### Calculated mean nearest-neighbour distance and work function of films with (110) faces that contain nickel

Calculations with LDA in SIESTA provide the mean nearest-neighbour distance and work function of the 13 films with (110) faces that contain nickel gathered in the table below.

```
crystal          crystal structure                     film  mean nearest-neighbour distance (Å)  work function (eV)
Fe2NiN3(110)                     –   9 Å, Ni at the surface                               1.7639                 5.1
FeNi(110)                   P4/mmm                    3.5 Å                               2.3558                 4.6
Zn2GaNi4Si(110)                  –   8 Å, Si at the surface                               2.3795                 4.7
LiZn2Ni3(110)                    –  12 Å, Li at the surface                               2.4039                 3.8
Al5Fe2Ni7(110)                   –  14 Å, Fe at the surface                               2.4054                 4.7
ZnNi(110)                        –  12 Å, Zn at the surface                               2.4068                 4.2
Zn2GaInNi4(110)                  –   8 Å, In at the surface                               2.4079                 4.5
MnZn2Ni3(110)                    –  12 Å, Mn at the surface                               2.4080                 4.5
Mn2Fe3Ni5(110)                   –   9 Å, Mn at the surface                               2.4095                 4.3
Mg2Al5Ni7(110)                   –  14 Å, Mg at the surface                               2.4180                 3.8
Zn2Ni3Ag(110)                    –  12 Å, Ag at the surface                               2.4223                 4.9
AlNi(110)                        –  14 Å, Al at the surface                               2.4280                 4.8
MnNiSb(110)           half-Heusler                   10.3 Å                               2.4429                 4.5
```

In this table the mean nearest-neighbour distance does not follow the work function in any evident manner.